### Density, volume per atom and formation energy of crystals of the Cu3Au type from calculation

Covered here: 12 crystals of the Cu3Au type, each with its density, volume per atom and formation energy as calculated by MACE-MPA-0 in MACE 0.3.16.

\begin{tabular}{lrrr}
\hline
crystal & density (g/cm³) & volume per atom (Å³) & formation energy (eV/atom) \\
\hline
Li3Cd & 3.005 & 18.404 & -0.17 \\
TaHg3 & 16.061 & 20.231 & 0.49 \\
Ti3Hg & 8.187 & 17.454 & -0.04 \\
Co3Ru & 9.831 & 11.733 & 0.15 \\
Co3Rh & 9.690 & 11.983 & 0.05 \\
CoRh3 & 11.205 & 13.621 & 0.05 \\
HgSb3 & 8.735 & 26.893 & 0.25 \\
Ag3Au & 12.030 & 17.964 & -0.04 \\
TaCu3 & 11.058 & 13.950 & 0.35 \\
Pd3Rh & 11.612 & 15.093 & 0.07 \\
AgSb3 & 7.731 & 25.405 & 0.25 \\
VPt3 & 17.481 & 15.108 & -0.44 \\
\hline
\end{tabular}

Between density and volume per atom, the table shows no evident link. In g/cm³, density equals 1.6605 times the mean atomic mass in u divided by the volume per atom in Å³.